### Calculated lattice parameter a, density and Fermi velocity of crystals of the CsCl type

The table below gives the lattice parameter a, density and Fermi velocity of 9 crystals of the CsCl type, calculated with PBEsol in GPAW 26.7.0.

```
crystal   a (Å)  density (g/cm³)  mean Fermi velocity (×10⁵ m/s)
PdSi     3.0267            8.056                           9.272
MgCu     3.1132            4.835                          11.648
TiMo     3.1286            7.799                           4.262
NiSn     3.1509            9.417                           6.000
AlAg     3.1875            6.914                           8.458
GaAg     3.2307            8.745                          11.501
InAg     3.4141            9.292                          11.595
LaBe     3.5527            5.478                           4.860
LaCu     3.5948            7.237                           4.628
```

As far as this table shows, the Fermi velocity gives no clear indication of the density. MgCu and GaAg have nearly the same Fermi velocity (11.648 ×10⁵ m/s and 11.501 ×10⁵ m/s) but clearly different values of density (4.835 g/cm³ and 8.745 g/cm³). The highest density belongs to NiSn (9.417 g/cm³), and the lowest density to MgCu (4.835 g/cm³).